# Crystals that contain hafnium: computed entropy at 298 K, transverse speed of sound and volume per atom

This table holds 12 crystals that contain hafnium. Its columns give the entropy at 298 K, transverse speed of sound and volume per atom. All values came from PET-OMAD-S calculations in UPET 0.3.1.

\begin{tabular}{lrrr}
\hline
crystal & entropy at 298 K (J/(K·mol of atoms)) & transverse speed of sound (km/s) & volume per atom (Å³) \\
\hline
Hf4Ni4GeSn3 (P-43m) & 33.3 & 2.59 & 17.839 \\
HfGeSe (P4/nmm) & 34.4 & 2.61 & 18.320 \\
Hf4Ni4Ge3Sn (P-43m) & 32.1 & 2.64 & 16.759 \\
HfS (WC type) & 26.9 & 3.18 & 16.644 \\
HfTaN2 (P-3m1) & 22.6 & 3.26 & 11.161 \\
HfTaCN (P4/mmm) & 22.4 & 3.26 & 11.178 \\
HfTaC2 (P4/mmm) & 20.3 & 3.48 & 11.500 \\
Hf2CN (P4/mmm) & 20.8 & 3.56 & 11.788 \\
ZrHf3C4 (Pm-3m) & 19.9 & 3.67 & 12.367 \\
Hf2TiN3 (I4/mmm) & 20.1 & 3.70 & 10.796 \\
Hf3TaB8 (P6/mmm) & 15.3 & 4.20 & 9.525 \\
Sc3HfN4 (Pm-3m) & 15.6 & 5.07 & 11.120 \\
\hline
\end{tabular}

- Transverse speed of sound and volume per atom tended to move in opposite directions. A higher transverse speed of sound usually came with a smaller volume per atom.
- Compare ZrHf3C4 with HfTaN2. The transverse speed of sound of ZrHf3C4 was 3.67 km/s, that of HfTaN2 was 3.26 km/s. The volume per atom came to 12.367 Å³ and 11.161 Å³. So the volume per atom of ZrHf3C4 was larger, against the tendency.
- Another case went against the trend. We compared Hf2CN with HfTaCN. The transverse speed of sound was higher for Hf2CN (3.56 km/s against 3.26 km/s). The volume per atom of Hf2CN was larger than that of HfTaCN, though (11.788 Å³ against 11.178 Å³).